# Lattice parameter c, minimum optical phonon frequency and density for crystals of space group I-42m

Calculated values of lattice parameter c, minimum optical phonon frequency and density for 7 crystals of space group I-42m follow. Method: CHGNet 0.3.0. Program: the chgnet package.

```
crystal,c (Å),min. optical phonon at Γ (cm⁻¹),density (g/cm³)
Si7Sn,11.231,58.20,2.9
Si7Ge,10.999,144.22,2.7
Si7C,10.273,110.93,2.5
LaAl2BiO6,7.722,-104.02,7.4
LaLuAl2O6,7.596,-133.99,7.3
LaScAl2O6,7.523,-216.08,5.3
LaAl2FeO6,7.444,-163.74,5.5
```

A higher minimum optical phonon frequency mostly goes with a larger lattice parameter c in this table. Si7Ge has a higher minimum optical phonon frequency than Si7Sn (144.22 cm⁻¹ against 58.20 cm⁻¹). Its lattice parameter c is nevertheless smaller: 10.999 Å against 11.231 Å. The mean minimum optical phonon frequency is -154.46 cm⁻¹ among the 4 crystals that contain lanthanum and 104.45 cm⁻¹ among the others. Of all entries, Si7Ge shows the highest minimum optical phonon frequency (144.22 cm⁻¹) and LaScAl2O6 the lowest minimum optical phonon frequency (-216.08 cm⁻¹).

Phonon table: negative values mark imaginary frequencies. Any imaginary frequency indicates that the structure is not stable in this arrangement.